Using Quantum ESPRESSO 7.5 with RPBE, the band gap and effective hole mass were calculated for 6 crystals of space group R3m, and the table below gives the values. Before these calculations, all structures were relaxed with PBEsol. The mean atomic mass in the table is not a result of the calculations but follows from the formula.

| crystal | mean atomic mass (u) | band gap (eV) | hole mass (mₑ) |
|---|---|---|---|
| Al2AsP | 40.0 | 1.441 | 0.29 |
| Al5As4P | 46.6 | 1.471 | 0.29 |
| Al2Ga2InP5 | 46.3 | 1.361 | 0.33 |
| Zn4CdS5 | 53.4 | 1.821 | 0.58 |
| ScAlBi2O6 | 58.6 | 2.745 | 1.59 |
| MgAlInO4 | 32.9 | 2.831 | 2.62 |

In most cases, a crystal with a larger effective hole mass also has a larger band gap. Compared with Al5As4P, Al2Ga2InP5 has the larger effective hole mass (0.33 mₑ against 0.29 mₑ). Even so, its band gap is smaller: 1.361 eV against 1.471 eV. Taken on their own, the 3 crystals that contain phosphorus give a mean effective hole mass of 0.30 mₑ, against 1.60 mₑ for the rest.

Calculations of this kind do not show whether all of these crystals can be made, and some of them exist only on paper.